Using PBEsol within VASP 6.6.1, we calculated the maximum shift of a host atom, density of states near the Fermi level and outward shift of the neighbours of 15 point defects in crystals that contain aluminium. The results are collected in the table.

| crystal | crystal structure | defect | max. shift of a host atom (Å) | DOS within 0.4 eV of the Fermi level (states/eV per atom) | mean outward shift of neighbours (Å) |
|---|---|---|---|---|---|
| AlBSb2 | R3m | Sb vacancy (next to 3 Al and 1 B), cell of 27 atoms | 0.66 | 0.188 | -0.435 |
| AlB2PN2 | Imm2 | P vacancy, cell of 29 atoms | 0.46 | 0.120 | -0.302 |
| YAl3 | P6_3/mmc | Al-on-Y antisite, cell of 24 atoms | 0.24 | 0.352 | -0.130 |
| Al6CoCu2Ag | P3m1 | Al vacancy (next to 1 Ag, 6 Al, 1 Co and 3 Cu), cell of 29 atoms | 0.32 | 0.266 | -0.095 |
| Al5Cu4Ir | P4/m | Cu vacancy, cell of 29 atoms | 0.11 | 0.251 | -0.083 |
| TaNbAl12Mo2 | Pmmm | Al vacancy (site 3 of 6), cell of 31 atoms | 0.15 | 0.303 | -0.057 |
| Al3NiRh2 | P-3m1 | Ni-on-Rh antisite, cell of 36 atoms | 0.07 | 0.521 | -0.046 |
| Al12Mo | Im-3 | Al vacancy, cell of 25 atoms | 0.27 | 0.421 | -0.029 |
| Ta3Al5 | Pmmm | Al vacancy (site 1 of 4), cell of 31 atoms | 0.11 | 0.495 | -0.028 |
| Al6Cu | C2/m | Cu vacancy, cell of 34 atoms | 0.06 | 0.405 | -0.012 |
| Zr3Ta3Al2C4 | P-3m1 | Al vacancy, cell of 35 atoms | 0.07 | 0.431 | -0.008 |
| TiAl2 | Cmcm | Al vacancy (next to 6 Al and 6 Ti), cell of 35 atoms | 0.03 | 0.719 | -0.005 |
| V2AlC | P6_3/mmc | V-on-Al antisite, cell of 32 atoms | 0.02 | 0.586 | -0.001 |
| TiAlRu2 | P4/mmm | Al-on-Ti antisite, cell of 32 atoms | 0.04 | 0.653 | 0.001 |
| VAl | WC type | V vacancy, cell of 35 atoms | 0.15 | 0.804 | 0.046 |

Crystals with a larger outward shift of the neighbours tend to have a higher density of states near the Fermi level. One departure from the trend concerns the Cu vacancy in Al6Cu and the Ni-on-Rh antisite in Al3NiRh2: the outward shift of the neighbours of the Cu vacancy in Al6Cu is larger (-0.012 Å versus -0.046 Å), yet its density of states near the Fermi level (0.405 states/eV per atom) is lower than that of the Ni-on-Rh antisite in Al3NiRh2 (0.521 states/eV per atom). Another deviation is found for the Cu vacancy in Al5Cu4Ir relative to the Al-on-Y antisite in YAl3. Despite a larger outward shift of the neighbours (-0.083 Å versus -0.130 Å), the Cu vacancy in Al5Cu4Ir has a density of states near the Fermi level of 0.251 states/eV per atom, which is lower than the 0.352 states/eV per atom obtained for the Al-on-Y antisite in YAl3.